Reading a table of crystals of space group R-3: maximum zone-centre phonon frequency without LO shift, Poisson's ratio and longitudinal speed of sound

For this exercise we take 10 crystals of space group R-3 and tabulate their maximum zone-centre phonon frequency without LO shift, Poisson's ratio and longitudinal speed of sound. Every value was calculated with PET-OMat-S, using UPET.

| crystal | max. phonon at Γ, no LO shift (cm⁻¹) | Poisson's ratio | longitudinal speed of sound (km/s) |
|---|---|---|---|
| Li2TaAsO6 | 843.58 | 0.22 | 7.112 |
| Li2NbBiO6 | 724.94 | 0.26 | 6.052 |
| TlMo6Te8 | 266.64 | 0.26 | 3.006 |
| Ba2Zr2Hf3O12 | 700.07 | 0.28 | 5.346 |
| ScVB2O6 | 1175.01 | 0.30 | 8.689 |
| AlRuBi2O6 | 650.71 | 0.30 | 4.865 |
| MgHfSe3 | 228.11 | 0.32 | 3.943 |
| NiCu5Sn6 | 222.15 | 0.33 | 3.938 |
| HfZnO3 | 641.17 | 0.41 | 4.845 |
| La3Ni2 | 126.96 | 0.42 | 2.736 |

The maximum zone-centre phonon frequency without LO shift is highest for ScVB2O6 (1175.01 cm⁻¹) and lowest for La3Ni2 (126.96 cm⁻¹). Crystals with a higher longitudinal speed of sound tend, on the whole, to have a higher maximum zone-centre phonon frequency without LO shift as well.

Compare MgHfSe3 with TlMo6Te8: MgHfSe3 has the higher longitudinal speed of sound, 3.943 km/s as against 3.006 km/s, and yet its maximum zone-centre phonon frequency without LO shift (228.11 cm⁻¹) is lower than that of TlMo6Te8 (266.64 cm⁻¹). The 6 crystals that contain oxygen have a mean maximum zone-centre phonon frequency without LO shift of 789.25 cm⁻¹, while the others average 210.97 cm⁻¹.